## On the entropy at 298 K, linear thermal expansion coefficient at 300 K and minimum optical phonon frequency of crystals that contain hydrogen

The following table gives calculated values of the entropy at 298 K, linear thermal expansion coefficient at 300 K and minimum optical phonon frequency for 13 crystals that contain hydrogen. All calculations were carried out with PBEsol in VASP 6.6.1.

```
crystal         structure  entropy at 298 K (J/(K·mol of atoms))  linear thermal expansion at 300 K (×10⁻⁶/K)  min. optical phonon at Γ (cm⁻¹)
SrAl2H2             P-3m1                                     20                                         18.7                              149
Sr2RuH6             Fm-3m                                     14                                         15.3                              135
SrGaSnH              P3m1                                     32                                         15.5                              107
BaScGeH             P-6m2                                     30                                         14.3                               98
SrH2                 Pnma                                     16                                         14.6                               81
NbH2             fluorite                                     11                                          4.3                             1118
CaH2             fluorite                                     12                                         13.0                              695
LaH2             fluorite                                     16                                          5.3                              840
KMgH3    cubic perovskite                                     14                                         18.8                              189
TiH2               I4/mmm                                      9                                          5.5                             1144
KHF2               I4/mcm                                     26                                         46.7                              101
ScH2             fluorite                                      9                                          6.1                             1024
Sr2FeH6             Fm-3m                                     13                                         14.4                              140
```

The entropy at 298 K and the minimum optical phonon frequency largely ran against each other: a higher entropy at 298 K usually came with a lower minimum optical phonon frequency. An exception was found in LaH2 and Sr2FeH6. Although the entropy at 298 K was higher for LaH2 (16 J/(K·mol of atoms)) than for Sr2FeH6 (13 J/(K·mol of atoms)), the minimum optical phonon frequency of LaH2 was higher: 840 cm⁻¹ against 140 cm⁻¹. The 5 crystals that contain strontium had a mean minimum optical phonon frequency of 122 cm⁻¹, the others one of 651 cm⁻¹. The minimum optical phonon frequency ranged from 81 cm⁻¹ for SrH2 to 1144 cm⁻¹ for TiH2.